For 7 crystals that contain bromine, the formation energies were calculated with r2SCAN+D3(BJ)-ATM using the unnamed code. The results are tabulated below. The mean atomic mass in the table was not a calculated result but followed from the formula.

```
crystal     structure  formation energy (eV/atom)  mean atomic mass (u)
CdBiBrO2       P2_1/m                     -1.3553                    87
InBrO            Fddd                     -1.1445                    70
As2SeSBrCl         Pm                     -0.4241                    63
Nb2Br3Cl5          P1                     -1.4632                    60
TiPBr            P3m1                     -1.0386                    53
Ti4BrN4Cl3       Fmm2                     -1.8224                    36
HC4BrN            P-1                      0.1206                    20
```

Across the table, the formation energy ranged from -1.8224 eV/atom for Ti4BrN4Cl3 to 0.1206 eV/atom for HC4BrN. The mean atomic mass and the formation energy showed no evident connection across these crystals.